### Surface energy, band gap, ionisation energy and electron affinity: films that contain selenium

This table holds calculated surface energy, band gap, ionisation energy and electron affinity for 10 films that contain selenium. The method is r2SCAN, and the program is GPAW.

```
crystal            crystal structure    film  surface energy (J/m²)  band gap (eV)  ionisation energy (eV)  electron affinity (eV)
Zn2CdSeS2(11-20)                P3m1   7.9 Å                    0.3           2.35                     6.1                    3.79
GeSn2Te2Se(11-20)               P3m1   4.3 Å                    0.2           1.10                     4.9                    3.82
Sr2SeS(110)                   P4/mmm  15.5 Å                    0.4           2.84                     4.8                    1.93
PbSe(110)                  rock salt  13.2 Å                    0.3           1.19                     4.8                    3.60
GeSnSeS(11-20)                   R3m   4.0 Å                    0.2           1.36                     5.0                    3.68
SnPbTeSe(11-20)                  R3m   8.8 Å                    0.2           1.07                     4.7                    3.62
Al2Se3(010)                       Cc  10.0 Å                    0.5           2.29                     6.2                    3.91
BaSe(001)                  rock salt  10.0 Å                    0.3           2.35                     4.4                    2.05
CdPbTeSe(11-20)                  R3m   6.4 Å                    0.2           1.98                     5.2                    3.20
ZnHgTeSe(11-20)                 P3m1   6.5 Å                    0.2           1.70                     5.7                    4.04
```

Crystals with a higher surface energy mostly have a larger band gap too. CdPbTeSe(11-20) and PbSe(110) are one counterexample. The surface energy of PbSe(110) (0.3 J/m²) is higher than that of CdPbTeSe(11-20) (0.2 J/m²), but the band gap of PbSe(110) (1.19 eV) is smaller than that of CdPbTeSe(11-20) (1.98 eV). Of the crystals here, 3 contain tin. The band gap averages 1.18 eV among them and 2.10 eV among the rest. The band gap ranges from 1.07 eV for SnPbTeSe(11-20) up to 2.84 eV for Sr2SeS(110).